### Calculated maximum atomic spin moment and band gap of crystals of three elements

This table covers 6 crystals of three elements. The maximum atomic spin moment and band gap shown for each were calculated with PBE, with SIESTA 5.4.2 as the code. All calculations start from structures relaxed with r2SCAN.

| crystal | max. spin moment of an atom (μB) | band gap (eV) |
|---|---|---|
| RbMnBi (P4/nmm) | 4.40 | 0.6 |
| NaMnBi (P4/nmm) | 4.20 | 0.4 |
| NaCrS2 (R-3m) | 2.93 | 1.1 |
| KMnBi (P4/nmm) | 4.36 | 0.7 |
| CsMnBi (P4/nmm) | 4.43 | 0.7 |
| MnCd3Te4 (Pmm2) | 4.60 | 1.0 |

For the maximum atomic spin moment, the range runs from 2.93 μB for NaCrS2 up to 4.60 μB for MnCd3Te4. We see no clear link between the band gap and the maximum atomic spin moment for these crystals. We can follow one group of the periodic table in the series NaMnBi 4.20 μB, KMnBi 4.36 μB, RbMnBi 4.40 μB, CsMnBi 4.43 μB. With each step down, the maximum atomic spin moment rises.